Listed below are 9 point defects in crystals that contain sulfur together with their maximum gap near the Fermi level, change in volume per atom, distance to the site's neighbours and maximum atomic spin moment. All values were obtained from r2SCAN calculations performed in the unnamed code.

| crystal | crystal structure | defect | max. gap near the Fermi level (eV) | change in volume (%) | mean distance to neighbours (Å) | max. spin moment of an atom (μB) |
|---|---|---|---|---|---|---|
| GeSnSeS3 | P1 | Br-doped, cell of 36 atoms | 0.792 | 2.2 | 2.73 | 0.16 |
| Ge2Se3S | C2 | 8.33% As | 0.985 | -0.9 | 2.44 | 0.34 |
| AlCuHg2S4 | I-4 | Au-doped, cell of 40 atoms | 0.402 | -0.7 | 2.50 | 0.16 |
| SnS2 | Fd-3m | 6.25% Mg | 1.304 | 0.2 | 2.61 | 0.31 |
| Rb2MnS2 | Ibam | Au-doped, cell of 30 atoms | 1.864 | 2.0 | 2.76 | 4.15 |
| Mg2AlAgS4 | I-42m | Cu-doped, cell of 40 atoms | 2.556 | -1.2 | 2.32 | 0.39 |
| ZnCu2SiS4 | Pmn2_1 | Sb-doped, cell of 32 atoms | 1.108 | 3.4 | 2.52 | 0.16 |
| ZnCu2GeS4 | Pmn2_1 | Cl-doped, cell of 32 atoms | 0.422 | 1.7 | 2.53 | 0.20 |
| ZnS | zinc blende | 6.25% Rh | 1.147 | 0.4 | 2.38 | 1.73 |

In general, a larger distance to the site's neighbours is accompanied by a larger change in volume per atom, with some exceptions. Au-doped AlCuHg2S4 and ZnS with 6.25% Rh run against the tendency: with a distance to the site's neighbours of 2.50 Å against 2.38 Å, Au-doped AlCuHg2S4 has the larger distance to the site's neighbours, whereas its change in volume per atom, -0.7 % against 0.4 %, is smaller. SnS2 with 6.25% Mg and Sb-doped ZnCu2SiS4 also do not follow the tendency. The distance to the site's neighbours of SnS2 with 6.25% Mg is 2.61 Å and that of Sb-doped ZnCu2SiS4 is 2.52 Å, so SnS2 with 6.25% Mg has the larger distance to the site's neighbours. Its change in volume per atom, however, is 0.2 %, which is smaller than the 3.4 % of Sb-doped ZnCu2SiS4.